**Crystals that contain magnesium: calculated minimum optical phonon frequency, transverse speed of sound, Poisson's ratio and bulk modulus**

We have now completed PET-OMat-S calculations in UPET for 6 crystals that contain magnesium, and the table below gives the resulting minimum optical phonon frequency, transverse speed of sound, Poisson's ratio and bulk modulus for each of them.

| crystal | structure | min. optical phonon at Γ (cm⁻¹) | transverse speed of sound (km/s) | Poisson's ratio | bulk modulus (GPa) |
|---|---|---|---|---|---|
| Mg3CdTe2Se2 | Pmmm | -30.6 | 2.50 | 0.2414 | 50 |
| Mg4Hg2Te4SeS | C2 | 18.3 | 1.67 | 0.3396 | 38 |
| MgAuSb | half-Heusler | 107.9 | 1.42 | 0.3787 | 62 |
| MgTi4NiO8 | F-43m | 130.8 | 3.59 | 0.3389 | 153 |
| Mg3Cu3As4 | P-43m | 41.0 | 1.91 | 0.3785 | 64 |
| MgCo3O4 | Amm2 | 62.4 | 2.54 | 0.3880 | 114 |

Looking across the table, the bulk modulus and the transverse speed of sound mostly move together, so that a higher bulk modulus usually comes with a higher transverse speed of sound. This tendency does not hold everywhere. MgAuSb has a higher bulk modulus than Mg3CdTe2Se2 (62 GPa against 50 GPa), yet its transverse speed of sound of 1.42 km/s is lower than the 2.50 km/s of Mg3CdTe2Se2. Among these crystals, MgTi4NiO8 has the highest transverse speed of sound, at 3.59 km/s, while MgAuSb has the lowest, at 1.42 km/s. Negative entries in this table of phonon frequencies should be read as imaginary frequencies. Their presence shows that the structure cannot remain stable in this form.